In this experiment the transverse speed of sound, shear modulus and minimum optical phonon frequency of 12 crystals of space group Pm were computed with Stillinger-Weber, and LAMMPS 22 Jul 2025 was used for all runs. The table collects the results.

```
crystal      transverse speed of sound (km/s)  shear modulus (GPa)  min. optical phonon at Γ (cm⁻¹)
Zn2Hg2Te3S                              1.575                17.26                               32
Cd2Hg2Te3S                              1.638                18.49                               47
Zn5HgTe6                                1.796                19.76                               41
Cd3Hg3Te4S2                             1.705                19.89                               38
ZnCd3Te4                                1.868                20.35                               53
ZnHg3SeS3                               1.890                25.46                               56
Zn3Cd3Te4S2                             2.190                26.35                               51
Zn5CdHg2Se8                             2.069                26.63                               41
Cd4TeSe2S                               2.280                29.22                               67
ZnCd3Se4                                2.354                31.33                               73
Zn2TeSe                                 2.404                31.62                               61
Zn6Te3Se2S                              2.477                32.62                               62
```

- In the shear modulus column, the top value is found for Zn6Te3Se2S and the bottom value for Zn2Hg2Te3S, 32.62 GPa and 17.26 GPa respectively.
- In most pairs of crystals, the one with the higher shear modulus also has the higher transverse speed of sound.
- The tendency does not hold for Cd3Hg3Te4S2 compared with Zn5HgTe6. With 19.89 GPa its shear modulus is higher than the 19.76 GPa of Zn5HgTe6, while its transverse speed of sound of 1.705 km/s is lower than 1.796 km/s.
- A mean shear modulus of 29.48 GPa is found for the 6 crystals that contain selenium, compared with 20.35 GPa for all others.